# Table of mean nearest-neighbour distance, effective electron mass and effective hole mass for crystals that contain gallium

The table lists mean nearest-neighbour distance, effective electron mass and effective hole mass for 13 crystals that contain gallium. All values were calculated at the r2SCAN level with the unnamed code.

```
crystal              mean nearest-neighbour distance (Å)  electron mass (mₑ)  hole mass (mₑ)
AlGa4BN6 (P3m1)                                    1.832               0.267            0.62
ZnGa2Se4 (I-4)                                     2.428               0.167            0.35
Al3Ga2In3As2P6 (P1)                                2.412               0.198            0.32
YSc4GaN6 (Cmmm)                                    2.225               0.295            0.37
GaAlAs2 (P-4m2)                                    2.456               0.112            0.20
Al2GaBSb2As2 (Cm)                                  2.340               0.084            0.15
YGaIn2O6 (R3)                                      2.056               0.278            1.87
MgGa2O4 (Imma)                                     1.907               0.283            0.95
LuGaO3 (R3c)                                       1.988               0.376            4.30
YGaO3 (R3c)                                        2.002               0.468            2.21
Ga6Sb2AsP3 (Pm)                                    2.420               0.084            0.14
Ga2Cu2SeS3 (C2)                                    2.304               0.149            0.39
AlGaIn2S6 (R3)                                     2.440               0.135            0.69
```

In most cases, the larger the effective electron mass, the smaller the mean nearest-neighbour distance. ZnGa2Se4 and Al2GaBSb2As2 do not follow this tendency. The effective electron mass of ZnGa2Se4 is larger (0.167 mₑ vs. 0.084 mₑ), yet its mean nearest-neighbour distance is larger than that of Al2GaBSb2As2 (2.428 Å vs. 2.340 Å). Mean nearest-neighbour distance ranges from 1.832 Å for AlGa4BN6 to 2.456 Å for GaAlAs2.